**Crystals with the Heusler structure: lattice parameter a, density of states near the Fermi level, density and formation energy**

The table lists lattice parameter a, density of states near the Fermi level, density and formation energy for 7 crystals with the Heusler structure. All values were calculated with LDA in VASP.

```
crystal   a (Å)  DOS within 0.2 eV of the Fermi level (states/eV per atom)  density (g/cm³)  formation energy (eV/atom)
TaAlRu2  6.0927                                                        0.0            12.04                      -0.711
NbAlOs2  6.1596                                                        0.1            14.22                      -0.423
CuAu2Sn  6.4625                                                        0.3            14.18                       0.009
Ag2AuSn  6.5911                                                        0.3            12.33                      -0.006
HfNi2Sb  6.1535                                                        0.3            11.91                      -0.456
NiAu2Sn  6.3639                                                        0.5            14.72                       0.033
LiPt2Ge  5.9767                                                        0.5            14.61                      -0.570
```

The table shows a tendency: a larger lattice parameter a goes mostly with a higher formation energy. Ag2AuSn and NiAu2Sn go against this. Ag2AuSn has the larger lattice parameter a (6.5911 Å against 6.3639 Å), yet its formation energy is lower: -0.006 eV/atom against 0.033 eV/atom.